Using SevenNet 0.13.0 at the SevenNet-l3i5 level, the mean nearest-neighbour distance and lattice parameter c were obtained for 18 crystals of the CdI2 type. They are listed below. The mean atomic mass column is obtained from the formula, not from the calculations.

```
crystal,mean nearest-neighbour distance (Å),c (Å),mean atomic mass (u)
V2Mn,2.52,2.56,52.3
Al2Re,2.59,2.60,80.1
AgW2,2.75,2.75,158.5
V2C,2.02,4.53,38.0
Ta2N,2.18,4.87,125.3
Nb2C,2.21,5.00,65.9
NiSi2,2.38,5.38,38.3
Co2Ru,2.53,6.20,73.0
Mn2Pd,2.45,6.20,72.1
Ni2Pd,2.52,6.23,74.6
Co2Ir,2.55,6.30,103.4
Cu2Pt,2.59,6.33,107.4
NiPt2,2.59,6.47,149.6
CuPt2,2.63,6.53,151.2
Pt2Ru,2.73,6.78,163.7
PdPt2,2.80,6.87,165.5
LiAu2,2.81,7.11,133.6
AuPt2,2.81,7.19,195.7
```

The lattice parameter c ranges from 2.56 Å for V2Mn to 7.19 Å for AuPt2. On the whole, the lattice parameter c is larger where the mean atomic mass is higher. AgW2 and Ni2Pd go against this: AgW2 has the higher mean atomic mass (158.5 u against 74.6 u), yet its lattice parameter c is smaller (2.75 Å against 6.23 Å). Splitting the table, the 6 crystals that contain platinum average 6.70 Å in lattice parameter c, while the others average 4.98 Å.